**Computed Young's modulus and Fermi velocity of crystals of space group Cmmm**

Here are the calculated Young's modulus and Fermi velocity for 12 crystals of space group Cmmm, obtained with r2SCAN in VASP 6.6.1.

| crystal | Young's modulus (GPa) | mean Fermi velocity (×10⁵ m/s) |
|---|---|---|
| WMo | 366.9 | 8.07 |
| AlW | 236.5 | 7.41 |
| NbSi | 219.2 | 7.92 |
| TaMo | 214.0 | 6.78 |
| VAl | 200.7 | 3.98 |
| TaW | 199.6 | 6.48 |
| NbW | 197.9 | 7.21 |
| VMo | 194.5 | 5.20 |
| NbMo | 192.8 | 7.80 |
| HfW | 171.3 | 5.15 |
| AgPd3 | 139.2 | 3.46 |
| AuPd3 | 105.5 | 2.76 |

On the whole, the Fermi velocity is higher where the Young's modulus is higher. An exception is VAl: its Young's modulus is higher than that of NbMo (200.7 GPa against 192.8 GPa), yet its Fermi velocity is lower (3.98 ×10⁵ m/s against 7.80 ×10⁵ m/s). For the 4 crystals that contain molybdenum, the Young's modulus averages 242.1 GPa. The remaining crystals average 183.7 GPa.